**Table of band gap, longitudinal speed of sound, Poisson's ratio and maximum atomic spin moment for crystals of four elements**

Listed here are 6 crystals of four elements together with their band gap, longitudinal speed of sound, Poisson's ratio and maximum atomic spin moment, as calculated in the unnamed code at the PBEsol level.

```
crystal     structure  band gap (eV)  longitudinal speed of sound (km/s)  Poisson's ratio  max. spin moment of an atom (μB)
Hf2TiVN4       I4/mmm            0.0                                6.92           0.2385                               1.0
FeCoRuSi        F-43m            0.0                                6.62           0.3199                               2.8
MnCoC2O6          R-3            0.0                                6.63           0.3161                               4.1
CaCoNiSn2       I-4m2            0.0                                4.02           0.3787                               0.8
TiFePb2O6      P4/mmm            0.0                                5.77           0.2756                               2.5
Gd3YSc4O12         Pm            3.4                                6.76           0.2909                               6.9
```

CaCoNiSn2 has the highest Poisson's ratio in the table, at 0.3787, while Hf2TiVN4 has the lowest, at 0.2385. There is a broad tendency for the longitudinal speed of sound to fall as the Poisson's ratio rises, with some exceptions. The tendency does not hold for MnCoC2O6 and TiFePb2O6. Although MnCoC2O6 has a higher Poisson's ratio (0.3161, against 0.2756 for TiFePb2O6), its longitudinal speed of sound of 6.63 km/s is higher than the 5.77 km/s of TiFePb2O6. Splitting the table, the 3 crystals that contain cobalt give a mean Poisson's ratio of 0.3382, while the others give 0.2683. PBEsol tends to give band gaps below the measured values.